# Data on crystals that contain tantalum: elastic constant C44 and elastic constant C11

Calculated with MACE-MPA-0 in MACE, the elastic constant C44 and elastic constant C11 of 10 crystals that contain tantalum are set out below.

| crystal | C44 (GPa) | C11 (GPa) |
|---|---|---|
| TaNb2VC4 (R3m) | 217.2 | 564.23 |
| TaCrC2 (P4/mmm) | 127.5 | 497.81 |
| TaVCN (P3m1) | 50.6 | 482.44 |
| TaCo6Mo (P4/mmm) | 148.5 | 352.84 |
| TaAlN2 (P3m1) | 62.8 | 339.60 |
| Ta5Nb2Ru7 (P4/mmm) | 42.1 | 318.14 |
| TaAgRu2 (Heusler) | 84.2 | 277.79 |
| TaSiC2 (R3m) | 42.2 | 265.69 |
| TiTaO4 (P-42_1m) | 77.5 | 245.26 |
| RbTaCuN2 (P-4m2) | 6.3 | 115.79 |

The elastic constants C44 and elastic constants C11 broadly rise together: crystals with a higher elastic constant C44 mostly show a higher elastic constant C11. One departure from the tendency involves TaAgRu2 and TaVCN. Although TaAgRu2 has the higher elastic constant C44 of the two, at 84.2 GPa against 50.6 GPa, its elastic constant C11 of 277.79 GPa is lower than the 482.44 GPa of TaVCN. It should be borne in mind that calculations such as these do not establish whether the crystals can be made. Several exist only on paper.